We list 16 crystals of three elements in the table below. Each row shows the mean nearest-neighbour distance and density of states near the Fermi level of one crystal. These values were computed with PBE in the unnamed code.

| crystal | structure | mean nearest-neighbour distance (Å) | DOS within 0.2 eV of the Fermi level (states/eV per atom) |
|---|---|---|---|
| Mg4CuO5 | R-3m | 2.123 | 0.42 |
| RuBiO3 | R3m | 2.065 | 0.50 |
| HfTiSi2 | Pmn2_1 | 2.535 | 0.28 |
| NiSiC | half-Heusler | 2.192 | 0.31 |
| Al2NiB6 | R-3m | 1.924 | 0.30 |
| Ag5PdSn2 | Pmm2 | 2.908 | 0.29 |
| NbBC2 | R3m | 1.782 | 0.09 |
| TaNb4P5 | R-3m | 2.507 | 0.70 |
| Cu3AgPt | R3m | 2.602 | 0.35 |
| Rb2IrF6 | P-3m1 | 2.211 | 0.81 |
| ZrNbN2 | P-6m2 | 2.237 | 0.39 |
| TiPtSi2 | Pmc2_1 | 2.433 | 0.44 |
| Au2SiP2 | Cmcm | 2.309 | 0.33 |
| TiNi4Si3 | R3 | 2.388 | 0.67 |
| YVO3 | cubic perovskite | 2.070 | 0.66 |
| Ni2Pd2Rh3 | R3m | 2.630 | 1.66 |

No clear link between the mean nearest-neighbour distance and the density of states near the Fermi level appears in this table. Cu3AgPt has a mean nearest-neighbour distance of 2.602 Å, close to the 2.630 Å of Ni2Pd2Rh3. Its density of states near the Fermi level of 0.35 states/eV per atom is clearly apart from the 1.66 states/eV per atom of Ni2Pd2Rh3. No crystal in the table has a mean nearest-neighbour distance above that of Ag5PdSn2, which is 2.908 Å. None has a mean nearest-neighbour distance below that of NbBC2, which is 1.782 Å.